Calculations with LDA in SIESTA were carried out for 9 crystals that contain iron. The resulting net spin moments per atom are summarized in the table. Prior to these calculations, the structures were relaxed with r2SCAN. The mean atomic mass listed in the table is obtained from the formula alone, not from the calculations.

```
crystal      structure  net moment per atom (μB)  mean atomic mass (u)
SrHfFe2O6          R32                     0.682                    47
FeNi3       Cu3Au type                     1.173                    58
MnFeSb           P-62m                     1.589                    78
InFe6Si           R-3m                     1.493                    60
AlFe6Si           R-3m                     1.374                    49
ZnFe6Si           R-3m                     1.488                    54
Mn3Fe3Sb2P         P-6                     1.456                    67
Ba2SrFe3O9       P-3m1                     0.702                    45
Sr2TaFeO6       P4/mmm                     0.367                    51
```

In most cases, the mean atomic mass is higher where the net spin moment per atom is larger. An exception to this tendency is provided by Ba2SrFe3O9 and Sr2TaFeO6: Ba2SrFe3O9 has the larger net spin moment per atom of the two (0.702 μB against 0.367 μB), yet its mean atomic mass (45 u) is lower than that of Sr2TaFeO6 (51 u).